### Shear modulus and c-axis phonon-limited resistivity at 300 K in a set of crystals that contain selenium

All of the numbers in the following table come from calculations with PBEsol, run in the unnamed plane-wave code. They give the shear modulus and c-axis phonon-limited resistivity at 300 K of 7 crystals that contain selenium.

```
crystal  structure  shear modulus (GPa)  c-axis phonon-limited resistivity at 300 K (μΩ cm)
NiSe     NiAs type                30.17                                               19.05
Sc2AsSe       R-3m                56.95                                               20.13
Sc2PSe        R-3m                63.73                                               23.76
PdSe     NiAs type                11.22                                               27.11
ScSe     NiAs type                54.50                                               27.55
Sc2SeS        R-3m                50.36                                               69.78
Sc2TeSe       R-3m                37.28                                              136.19
```

Reading down the column, we find that the c-axis phonon-limited resistivity at 300 K is highest for Sc2TeSe, at 136.19 μΩ cm, and lowest for NiSe, at 19.05 μΩ cm. For these crystals, the c-axis phonon-limited resistivity at 300 K varies without any clear link to the shear modulus.